## Mean nearest-neighbour distance, elastic constant C12, elastic constant C33 and elastic constant C11 of crystals that contain copper

Each row of the table is one of 10 crystals that contain copper, and the columns give the mean nearest-neighbour distance, elastic constant C12, elastic constant C33 and elastic constant C11. These values were obtained by calculation with PET-OMat-S in UPET 0.3.1.

```
crystal              mean nearest-neighbour distance (Å)  C12 (GPa)  C33 (GPa)  C11 (GPa)
FeCuSeO (P3m1)                                      2.12     125.40        121         62
InCuSn2 (P-6m2)                                     2.77      50.30         66         70
Al3CuAg3Pt (P4mm)                                   2.68     110.60        138        107
CuAu3Pd (P3m1)                                      2.64     141.95        195        117
ZrTlCuN2 (P-4m2)                                    2.29      93.27         66        134
Co3NiCu3Ag (P-6m2)                                  2.51     121.59        269        243
CoCuW4 (R-3m)                                       2.43     208.45        207        264
Cu4Pt (R-3m)                                        2.56     114.47        253        271
Sc2Cu3Ru3C2 (P-4m2)                                 2.16     121.67        326        318
CuIr (R-3m)                                         2.66     176.78        333        424
```

There is a tendency here, though not a strict law. A higher elastic constant C33 generally goes with a higher elastic constant C11. Not every pair follows this rule. Al3CuAg3Pt has a higher elastic constant C33 than ZrTlCuN2 (138 GPa against 66 GPa), yet its elastic constant C11 is lower: 107 GPa against 134 GPa.